**Crystals that contain oxygen and their band gaps**

Below are 9 crystals that contain oxygen. The columns give their band gaps. These values come from LDA calculations in GPAW. A separate relaxation with PBE gave the crystal structures. The mean atomic mass is a property of the formula. The calculations do not produce it.

```json
[
  {"crystal": "BeO", "structure": "P4_2/mnm", "mean atomic mass (u)": 12.5, "band gap (eV)": 7.0},
  {"crystal": "LaNbSi2O8", "structure": "I-4m2", "mean atomic mass (u)": 34.7, "band gap (eV)": 2.2},
  {"crystal": "LaYAl2O6", "structure": "R32", "mean atomic mass (u)": 37.8, "band gap (eV)": 4.5},
  {"crystal": "WMoTeO9", "structure": "P3m1", "mean atomic mass (u)": 45.9, "band gap (eV)": 1.2},
  {"crystal": "KTaO3", "structure": "cubic perovskite", "mean atomic mass (u)": 53.6, "band gap (eV)": 2.0},
  {"crystal": "Ba2NbSbO6", "structure": "Amm2", "mean atomic mass (u)": 58.5, "band gap (eV)": 0.6},
  {"crystal": "TaNbAg2O6", "structure": "R3", "mean atomic mass (u)": 58.6, "band gap (eV)": 1.9},
  {"crystal": "Ir3RuO8", "structure": "R-3", "mean atomic mass (u)": 67.1, "band gap (eV)": 0.0},
  {"crystal": "TiSnPb2O6", "structure": "Pmm2", "mean atomic mass (u)": 67.7, "band gap (eV)": 1.8}
]
```

Crystals with a higher mean atomic mass mostly have a smaller band gap. This is a tendency, not a strict rule. Compare TaNbAg2O6 with WMoTeO9. The mean atomic mass is higher for TaNbAg2O6, at 58.6 u against 45.9 u. The band gap of TaNbAg2O6, 1.9 eV, is nevertheless larger than that of WMoTeO9, 1.2 eV.

Another exception follows from TiSnPb2O6 and Ba2NbSbO6. For TiSnPb2O6, the mean atomic mass is 67.7 u. For Ba2NbSbO6, it is 58.5 u. So TiSnPb2O6 has the higher mean atomic mass. The band gap of TiSnPb2O6, however, is larger: 1.8 eV against 0.6 eV. The largest band gap belongs to BeO, with 7.0 eV. The smallest belongs to Ir3RuO8, with 0.0 eV. With LDA, calculated band gaps tend to be smaller than measured band gaps.